Formation energy and net spin moment per atom of crystals of three elements

Below are formation energy and net spin moment per atom of 9 crystals of three elements. We calculated them with VASP 6.6.1 at the PBE+U level. Note on the mass column: these values come from the formulas, not from the calculations.

| crystal | structure | mean atomic mass (u) | formation energy (eV/atom) | net moment per atom (μB) |
|---|---|---|---|---|
| KNi3F7 | Imma | 32 | -2.42 | 0.0 |
| CrTl5F9 | Pmc2_1 | 83 | -2.30 | 0.1 |
| Cs4V5O12 | P-3m1 | 47 | -2.12 | 0.2 |
| Rb3VO3 | P2_1/c | 51 | -1.84 | 0.0 |
| RbFeO2 | Pna2_1 | 43 | -1.78 | 0.0 |
| Rb4Cr2O5 | Cm | 48 | -1.75 | 0.0 |
| Eu2Au2Pb | P4/mbm | 181 | -0.69 | 2.9 |
| EuMgTl | Pnma | 127 | -0.30 | 2.4 |
| Gd2Fe15Co2 | R-3m | 67 | 0.01 | 1.3 |

- Averaged over the 4 crystals that contain oxygen, the net spin moment per atom is 0.1 μB. For the rest it is 1.3 μB.
- In this table, net spin moment per atom and mean atomic mass tend to rise together.
- An example against the trend: Cs4V5O12 has a net spin moment per atom of 0.2 μB, Rb3VO3 one of 0.0 μB. The mean atomic mass of Cs4V5O12 is 47 u, which is lower than 51 u for Rb3VO3.